## Calculated density, minimum direct gap and volume per atom for crystals of space group R-3m that contain fluorine

Calculated values of the density, minimum direct gap and volume per atom for 9 crystals of space group R-3m that contain fluorine are collected in the table. The calculations used LDA in CP2K.

```
crystal      density (g/cm³)  minimum direct gap (eV)  volume per atom (Å³)
CuAsF4                  5.16                    0.797                 11.51
CuSbF4                  5.58                    0.763                 12.95
AgHF2                   4.60                    0.989                 13.26
CsBiF4                  6.13                    4.415                 18.88
Cs2ZrZn3F12             4.49                    3.632                 16.04
CdSnF4                  6.02                    3.139                 14.11
BiOF                    9.00                    2.818                 15.01
CuBiF4                  7.19                    0.728                 13.41
La2SeCl2F2              5.18                    2.584                 21.32
```

Of all the crystals listed, La2SeCl2F2 has the largest volume per atom (21.32 Å³) and CuAsF4 the smallest (11.51 Å³). A larger volume per atom mostly goes with a larger minimum direct gap in this table. CuBiF4 goes against this tendency. Its volume per atom is larger than that of CuAsF4 (13.41 Å³ against 11.51 Å³), yet its minimum direct gap, 0.728 eV, is smaller than the 0.797 eV of CuAsF4. Averaged over the 3 crystals that contain copper, the volume per atom is 12.62 Å³, compared with 16.44 Å³ for the rest. The series CuAsF4 11.51 Å³, CuSbF4 12.95 Å³, CuBiF4 13.41 Å³ replaces one element by the next in its group, and each step raises the volume per atom.